Here we look at 21 crystals of three elements. Their maximum lasting d-shell moment and maximum instantaneous d-shell moment were calculated with PBEsol+DMFT in w2dynamics and are given in the table. The crystal structures had been relaxed with r2SCAN before these calculations. The DMFT results are for the paramagnetic state at 600 K.

```json
[
  {"crystal": "Cr2Pd3Pt5", "structure": "Pm", "max. lasting moment of a d shell (μB)": 3.75, "max. instantaneous moment of a d shell (μB)": 3.949},
  {"crystal": "V2Zn5Al", "structure": "C222", "max. lasting moment of a d shell (μB)": 2.73, "max. instantaneous moment of a d shell (μB)": 3.169},
  {"crystal": "Fe2NiSn", "structure": "F-43m", "max. lasting moment of a d shell (μB)": 2.52, "max. instantaneous moment of a d shell (μB)": 2.724},
  {"crystal": "SrNi2O3", "structure": "Cmmm", "max. lasting moment of a d shell (μB)": 1.80, "max. instantaneous moment of a d shell (μB)": 1.858},
  {"crystal": "In12FeOs3", "structure": "Amm2", "max. lasting moment of a d shell (μB)": 0.13, "max. instantaneous moment of a d shell (μB)": 1.773},
  {"crystal": "TiNbAl4", "structure": "Amm2", "max. lasting moment of a d shell (μB)": 0.10, "max. instantaneous moment of a d shell (μB)": 1.723},
  {"crystal": "NbAl5Rh4", "structure": "P4/mmm", "max. lasting moment of a d shell (μB)": 0.08, "max. instantaneous moment of a d shell (μB)": 1.709},
  {"crystal": "TiAlCu2", "structure": "P4/mmm", "max. lasting moment of a d shell (μB)": 0.47, "max. instantaneous moment of a d shell (μB)": 1.696},
  {"crystal": "TiTaCu", "structure": "P4/nmm", "max. lasting moment of a d shell (μB)": 0.15, "max. instantaneous moment of a d shell (μB)": 1.641},
  {"crystal": "ZrTiGe", "structure": "I4/mmm", "max. lasting moment of a d shell (μB)": 0.18, "max. instantaneous moment of a d shell (μB)": 1.634},
  {"crystal": "Ti5V3O16", "structure": "P1", "max. lasting moment of a d shell (μB)": 0.98, "max. instantaneous moment of a d shell (μB)": 1.564},
  {"crystal": "TiVO4", "structure": "P2_12_12_1", "max. lasting moment of a d shell (μB)": 0.96, "max. instantaneous moment of a d shell (μB)": 1.558},
  {"crystal": "ScRuGe", "structure": "P-62m", "max. lasting moment of a d shell (μB)": 0.09, "max. instantaneous moment of a d shell (μB)": 1.464},
  {"crystal": "TiTa2N3", "structure": "Amm2", "max. lasting moment of a d shell (μB)": 0.16, "max. instantaneous moment of a d shell (μB)": 1.427},
  {"crystal": "CaCo2Ge2", "structure": "I4/mmm", "max. lasting moment of a d shell (μB)": 0.11, "max. instantaneous moment of a d shell (μB)": 1.392},
  {"crystal": "Co3IrSi4", "structure": "R3", "max. lasting moment of a d shell (μB)": 0.08, "max. instantaneous moment of a d shell (μB)": 1.323},
  {"crystal": "AlCoGe", "structure": "half-Heusler", "max. lasting moment of a d shell (μB)": 0.14, "max. instantaneous moment of a d shell (μB)": 1.311},
  {"crystal": "BaTiO3", "structure": "P2_1/m", "max. lasting moment of a d shell (μB)": 0.03, "max. instantaneous moment of a d shell (μB)": 1.208},
  {"crystal": "SrNiO3", "structure": "P6_3/mmc", "max. lasting moment of a d shell (μB)": 0.04, "max. instantaneous moment of a d shell (μB)": 1.180},
  {"crystal": "Hf3TiO8", "structure": "Cmmm", "max. lasting moment of a d shell (μB)": 0.00, "max. instantaneous moment of a d shell (μB)": 1.137},
  {"crystal": "CuAsN2", "structure": "P1", "max. lasting moment of a d shell (μB)": 0.03, "max. instantaneous moment of a d shell (μB)": 0.437}
]
```

Crystals with a larger maximum lasting d-shell moment mostly have a larger maximum instantaneous d-shell moment as well. The tendency does not hold everywhere. Compare TiTa2N3 and NbAl5Rh4: the maximum lasting d-shell moment is 0.16 μB for TiTa2N3 and 0.08 μB for NbAl5Rh4, while the maximum instantaneous d-shell moment is 1.427 μB for TiTa2N3 and 1.709 μB for NbAl5Rh4, so the maximum instantaneous d-shell moment of TiTa2N3 is smaller.